# Computed bulk modulus, density of states near the Fermi level and formation energy for a set of crystals that contain lithium

For 14 crystals that contain lithium, the bulk modulus, density of states near the Fermi level and formation energy were calculated with r2SCAN using the unnamed plane-wave code, and the results are collected in the table below.

```
crystal    structure  bulk modulus (GPa)  DOS within 0.2 eV of the Fermi level (states/eV per atom)  formation energy (eV/atom)
LiAl2Rh      Heusler               130.0                                                      0.352                      -0.747
Li5ZrAs2N     P4/mmm                65.7                                                      0.073                      -0.867
Li5HfAs2N     P4/mmm                68.2                                                      0.074                      -0.867
Ba2LiRuO6      Fm-3m                95.6                                                      0.585                      -2.084
LiSc2Co      Heusler                78.8                                                      0.628                      -0.084
LiCo2Sn      Heusler               140.5                                                      0.474                       0.125
LiGa2Rh      Heusler               123.5                                                      0.347                      -0.579
LiIn2Rh      Heusler               102.6                                                      0.351                      -0.496
LiAl           Fd-3m                50.3                                                      0.135                      -0.197
Li2InPt        F-43m                80.2                                                      0.338                      -0.632
LiMgSb        P4/nmm                42.7                                                      0.131                      -0.599
Li2YB2C       I4/mmm                79.8                                                      0.301                      -0.275
LiCo2Si      Heusler               192.3                                                      0.388                      -0.308
LiZn           Fd-3m                47.2                                                      0.292                      -0.207
```

- At 192.3 GPa, the bulk modulus of LiCo2Si is the highest in the set. At the other end, LiMgSb has a bulk modulus of 42.7 GPa.
- The bulk modulus and the density of states near the Fermi level broadly move together: crystals with a higher bulk modulus mostly show a higher density of states near the Fermi level.
- Compare LiGa2Rh with LiSc2Co: the former has the higher bulk modulus, at 123.5 GPa against 78.8 GPa, but its density of states near the Fermi level of 0.347 states/eV per atom is lower than the 0.628 states/eV per atom of LiSc2Co.
- In the series LiAl2Rh 130.0 GPa, LiGa2Rh 123.5 GPa, LiIn2Rh 102.6 GPa, where only one element changes down a group, the bulk modulus falls at every step.